Calculated shear modulus and density for crystals of space group Amm2 that contain sulfur

The following table covers 8 crystals of space group Amm2 that contain sulfur and gives their shear modulus and density as calculated with PBEsol in VASP.

| crystal | shear modulus (GPa) | density (g/cm³) |
|---|---|---|
| Zn4TeS3 | 30 | 4.73 |
| Zn4TeSeS2 | 30 | 5.00 |
| Mg2ZnCdSeS3 | 20 | 3.62 |
| ZnCd3Se3S | 18 | 5.40 |
| Cd4SeS3 | 17 | 5.06 |
| ZnCd3TeSe2S | 16 | 5.49 |
| Cd4TeSeS2 | 15 | 5.37 |
| ZnCd3Te3S | 15 | 5.64 |

- At 5.64 g/cm³, the density of ZnCd3Te3S is the highest in the set. Mg2ZnCdSeS3 has the lowest, 3.62 g/cm³.
- A higher density usually goes with a lower shear modulus in this set.
- One exception is Zn4TeSeS2 compared with Mg2ZnCdSeS3. Its density is higher (5.00 g/cm³ against 3.62 g/cm³), while its shear modulus is higher (30 GPa against 20 GPa).
- Zn4TeSeS2 and Cd4SeS3 have nearly the same density, 5.00 g/cm³ and 5.06 g/cm³, but clearly different shear moduli, 30 GPa and 17 GPa.
- Crystals that contain tellurium, 5 in all, average 5.25 g/cm³ in density, against 4.69 g/cm³ for the remainder.

Calculations of this kind do not show whether all of these crystals can be made, and some of them exist only on paper.